### Calculated volume per atom and formation energy for crystals of four elements

Here we look at 12 crystals of four elements. For each one, the table gives the volume per atom and formation energy as calculated with PBE using SIESTA.

| crystal | structure | volume per atom (Å³) | formation energy (eV/atom) |
|---|---|---|---|
| LiScN2Cl2 | P2_1/c | 20.36 | -1.260 |
| Si8GeSn2Pb | Cm | 24.94 | 0.197 |
| Hf2TiTaSi4 | Pmmm | 16.54 | -0.412 |
| Bi3SbTe5Se | Cm | 34.26 | -0.237 |
| InCuAg5Sn | Pm | 18.39 | 0.011 |
| Al2Ga2SiO8 | Cm | 10.40 | -2.412 |
| Hf3Nb5C5N3 | Amm2 | 11.56 | -1.088 |
| ScZr2HfN | Cmc2_1 | 19.12 | -0.805 |
| ZrHf2SnO8 | Immm | 12.94 | -2.983 |
| PdIr3Si3Ge | Pm | 15.14 | -0.563 |
| La2ZnNiO6 | R-3 | 11.93 | -2.296 |
| TiSnP2N6 | Imm2 | 13.87 | -0.478 |

Looking down the column, Si8GeSn2Pb has the highest formation energy in the table (0.197 eV/atom), while ZrHf2SnO8 has the lowest (-2.983 eV/atom). Next, compare volume per atom and formation energy. In this table, a larger volume per atom usually goes along with a higher formation energy. Not every pair follows it. Compare LiScN2Cl2 and TiSnP2N6: the volume per atom of LiScN2Cl2 is 20.36 Å³, that of TiSnP2N6 is 13.87 Å³, but for the formation energy we find -1.260 eV/atom for LiScN2Cl2 and -0.478 eV/atom for TiSnP2N6, so the formation energy of LiScN2Cl2 is lower. On average, the formation energy is -2.564 eV/atom for the 3 crystals that contain oxygen and -0.515 eV/atom for the remaining ones.

One caution: a calculation like this cannot show that all of these crystals can be made, and some of them exist only on paper.